# Computed values of volume per atom and density for crystals that contain silicon

The following table holds calculated volume per atom and density for 12 crystals that contain silicon. The calculations used PBE and were run in VASP 6.6.1.

```
crystal,volume per atom (Å³),density (g/cm³)
Ru3Si (P6_3/m),13.62,10.096
Si2Sn (R-3m),19.64,4.928
SiGe (P6_3/mmc),21.41,3.906
RbSr3AlSi3 (Pm-3m),31.09,3.068
Si4N (R3m),13.84,3.032
Si2C (antifluorite),12.86,2.935
LiSi2 (P6_3/mmc),14.98,2.332
Ca2TiSiP4 (P-42m),25.63,2.268
SiC (Fmm2),16.25,2.049
SiC4 (P-3m1),13.25,1.908
LiSi2 (C2/m),18.57,1.881
SiF (Pmmn),21.27,1.838
```

The density does not follow the volume per atom in any recognisable way within this table. The density equals the mean atomic mass divided by the volume per atom. With the mass in u and the volume in Å³, multiplying the quotient by 1.6605 gives the density in g/cm³. The 3 crystals that contain carbon have a mean volume per atom of 14.12 Å³, the others one of 20.01 Å³.